Distance to the site's neighbours and change in volume per atom of point defects in crystals that contain tellurium, calculated values

Using VASP 6.6.1 at the PBE level, I obtained the distance to the site's neighbours and change in volume per atom of 11 point defects in crystals that contain tellurium, as listed below.

| crystal | crystal structure | defect | mean distance to neighbours (Å) | change in volume (%) |
|---|---|---|---|---|
| Au2PTe3I2 | Pm | 16.7% Se, −1% biaxial strain in the (001) plane | 2.593 | -1.46 |
| Pb8Te7Se | C2/m | 12.5% Sb | 3.157 | -1.06 |
| Te5Se | P2 | Sb-doped, cell of 24 atoms | 2.926 | -0.82 |
| CoNiTe2 | P-3m1 | 16.7% Sb | 2.638 | -0.80 |
| TlAgTe | Pnma | 25% Cd | 3.608 | -0.72 |
| ZrTe | WC type | 5.56% Ti | 2.876 | -0.59 |
| ZnCdTe2 | P3m1 | 11.1% Li, −0.5% biaxial strain in the (0001) plane | 2.710 | -0.38 |
| Mg3Te2Se | P6_3mc | Ga-doped, cell of 36 atoms | 2.770 | 0.31 |
| SrHfSb2Te2 | P4mm | In-doped, cell of 24 atoms | 3.072 | 0.73 |
| HgZnTe2 | P3m1 | 25% Ga | 2.833 | 2.44 |
| MgCd6Te6Se | Cm | 16.7% In | 2.872 | 2.47 |

The distance to the site's neighbours and the change in volume per atom do not appear to be related in any clear way here. Although ZrTe with 5.56% Ti and MgCd6Te6Se with 16.7% In have nearly equal distances to the site's neighbours, 2.876 Å and 2.872 Å, their changes in volume per atom of -0.59 % and 2.47 % are clearly different.